**The electron affinity, minimum direct gap and ionisation energy of single layers as calculated**

Listed here are the electron affinity, minimum direct gap and ionisation energy of 18 single layers, each value calculated with PBE+D3 in CP2K 2026.2. The structures used here were relaxed beforehand with PBE+D3(BJ).

| crystal | electron affinity (eV) | minimum direct gap (eV) | ionisation energy (eV) |
|---|---|---|---|
| Mg2Br3Cl | 2.34 | 4.98 | 7.32 |
| ZnCdBr4 | 3.86 | 3.38 | 7.23 |
| SnS2 | 5.38 | 1.85 | 6.93 |
| PbI2 | 3.82 | 2.93 | 6.40 |
| GaS | 3.79 | 2.63 | 6.33 |
| BiIO | 4.61 | 2.08 | 6.27 |
| GaAgBr4 | 4.60 | 1.43 | 6.03 |
| SnSe2 | 5.24 | 1.12 | 5.98 |
| SiGe5P6 | 4.20 | 1.87 | 5.90 |
| GaSe | 3.87 | 2.11 | 5.89 |
| GeSn2Se6 | 5.43 | 0.37 | 5.80 |
| As2S3 | 3.48 | 2.29 | 5.53 |
| InTe | 3.83 | 1.69 | 5.47 |
| Bi2Sb4Te3Se6 | 4.63 | 1.10 | 5.42 |
| SnO | 2.37 | 3.21 | 5.36 |
| Bi2Te3 | 4.19 | 1.30 | 5.25 |
| ZnSn2O3 | 2.82 | 2.38 | 5.15 |
| CaBiS2F | 4.21 | 0.72 | 4.93 |

In this table the largest electron affinity belongs to GeSn2Se6, with 5.43 eV, and the smallest electron affinity to Mg2Br3Cl, with 2.34 eV. I find that a larger electron affinity usually goes with a smaller minimum direct gap here. The tendency does not hold for SnS2 and CaBiS2F. The electron affinity of SnS2 is larger (5.38 eV against 4.21 eV), but its minimum direct gap (1.85 eV) is larger than that of CaBiS2F (0.72 eV). ZnCdBr4 and As2S3 also go against the tendency: ZnCdBr4 has the larger electron affinity (3.86 eV against 3.48 eV), yet its minimum direct gap is larger than that of As2S3 (3.38 eV against 2.29 eV).